This table holds the bulk modulus, estimated Vickers hardness and mean nearest-neighbour distance of 10 crystals that contain indium. The numbers come from PBE calculations run in VASP. The mean atomic mass is taken from the formula. It is not a result of the calculations.

```
crystal     structure  bulk modulus (GPa)  mean atomic mass (u)  estimated Vickers hardness (GPa)  mean nearest-neighbour distance (Å)
In2AsP          P-4m2               53.73                 83.88                                 4                                2.616
GaIn4As3P2       Imm2               54.46                 81.57                                 4                                2.583
AlGa4InAs6       C222               59.60                 72.52                                 6                                2.503
In4AsN3         P-43m               92.21                 72.03                                 6                                2.283
Ga2In3AsP4        R3m               60.71                 68.27                                 5                                2.489
GaIn3P4         P-43m               63.05                 67.26                                 5                                2.477
Ga2InAsP2        Imm2               64.77                 65.19                                 6                                2.450
GaInP2           P3m1               65.34                 61.62                                 6                                2.446
AlGa2In2P5        R3m               69.07                 55.09                                 6                                2.427
Al3GaIn2P6       P31m               73.22                 47.18                                 6                                2.408
```

In4AsN3 has the highest bulk modulus in the table, with 92.21 GPa. In2AsP has the lowest bulk modulus, with 53.73 GPa. Rank the crystals by bulk modulus and then by mean nearest-neighbour distance. One ranking is the other turned around, without exception.